For 13 crystals of space group P4/mmm I calculated the formation energy and volume per atom with PBEsol, using GPAW. The results are in the table below.

\begin{tabular}{lrr}
\hline
crystal & formation energy (eV/atom) & volume per atom (Å³) \\
\hline
NiRu & 0.16 & 11.92 \\
Ba2TaFeO6 & -2.62 & 13.26 \\
CoAg & 0.47 & 13.72 \\
CsNaF2 & -2.45 & 21.67 \\
ZnPt & -0.57 & 13.97 \\
Hf2NiRu & -0.57 & 16.09 \\
PtRh & -0.01 & 14.33 \\
HfSnO4 & -2.49 & 10.83 \\
Al4NiPtRu2 & -0.78 & 13.14 \\
Nb4Cu3Ir & -0.10 & 14.76 \\
InCuAgAu & -0.07 & 16.50 \\
Al6AuSn & 0.00 & 17.59 \\
HfNbPb2O6 & -2.27 & 13.58 \\
\hline
\end{tabular}

Of all entries, CoAg has the highest formation energy, at 0.47 eV/atom, and Ba2TaFeO6 has the lowest, at −2.62 eV/atom. I looked for a link between formation energy and volume per atom here and did not find a clear one. The formation energy hardly separates CsNaF2 (−2.45 eV/atom) from HfSnO4 (−2.49 eV/atom). The volume per atom does: 21.67 Å³ against 10.83 Å³. For the crystals that contain oxygen, 3 in all, the formation energy averages −2.46 eV/atom. For the remaining ones it averages −0.39 eV/atom.